## Results for point defects in crystals that contain tellurium: maximum gap near the Fermi level and distance to the site's neighbours

For 13 point defects in crystals that contain tellurium, the maximum gap near the Fermi level and distance to the site's neighbours were calculated with rev-vdW-DF2 using VASP 6.6.1. The results are collected in the following table.

```
crystal      crystal structure                                                                defect  max. gap near the Fermi level (eV)  mean distance to neighbours (Å)
Ga2TeSe                    R3m   P-doped, −1.2% biaxial strain in the (0001) plane, cell of 28 atoms                                0.21                             2.38
GeBi2Sb2Te7               P3m1                                            Cl-doped, cell of 36 atoms                                0.25                             2.99
Mo2TeSeS2                 P3m1                                            Cl-doped, cell of 24 atoms                                0.28                             2.49
Ge2Sb2Te5                P-3m1                                            Hg-doped, cell of 36 atoms                                0.31                             3.11
Sb2Te3                    R-3m                                            Hg-doped, cell of 35 atoms                                0.35                             3.16
GeBi2Te4                  R-3m                                            Sn-doped, cell of 28 atoms                                0.35                             3.15
ScGe2SbTe5                P3m1                                                              12.5% Tl                                0.39                             3.15
MoTeSe                   P-6m2                                            Nb-doped, cell of 24 atoms                                0.40                             2.60
GeBiSbTe4                  R3m                                             P-doped, cell of 28 atoms                                0.42                             2.74
W4TeSe7                   P3m1                                            Sb-doped, cell of 36 atoms                                0.43                             2.76
WMoTe3S                   P3m1                                            Se-doped, cell of 24 atoms                                0.44                             2.54
Sc2Ge2Te5                P-3m1                                            Br-doped, cell of 36 atoms                                0.65                             3.03
WMoTe4                   P-6m2  Ta-doped, −1.5% biaxial strain in the (0001) plane, cell of 24 atoms                                0.70                             2.76
```

Within this set, the maximum gap near the Fermi level shows no evident dependence on the distance to the site's neighbours.